**Summary of computed effective hole mass, lattice parameter c and lattice parameter b for crystals of space group I2_12_12_1**

Listed below are the effective hole mass, lattice parameter c and lattice parameter b of 6 crystals of space group I2_12_12_1, each computed at the r2SCAN level with GPAW.

| crystal | hole mass (mₑ) | c (Å) | b (Å) |
|---|---|---|---|
| GaAgSeS | 0.4 | 10.72 | 5.9937 |
| InAgTeS | 0.2 | 12.00 | 6.3278 |
| AlAgSeS | 1.0 | 10.63 | 5.9666 |
| SnSeS | 0.6 | 10.20 | 6.0782 |
| MgSiSbAs | 0.2 | 11.26 | 6.2149 |
| ZnSiSbAs | 0.1 | 11.45 | 5.8508 |

The largest effective hole mass in the set belonged to AlAgSeS, at 1.0 mₑ, while ZnSiSbAs had the smallest effective hole mass, at 0.1 mₑ. On the whole, the effective hole mass and the lattice parameter c moved in opposite directions: crystals whose effective hole mass was larger mostly had a smaller lattice parameter c. The trend was broken by InAgTeS and ZnSiSbAs: although the effective hole mass was larger for InAgTeS (0.2 mₑ) than for ZnSiSbAs (0.1 mₑ), the lattice parameter c of InAgTeS was larger, at 12.00 Å against 11.45 Å. The mean effective hole mass was 0.7 mₑ among the 3 crystals that contain selenium and 0.2 mₑ among those that did not.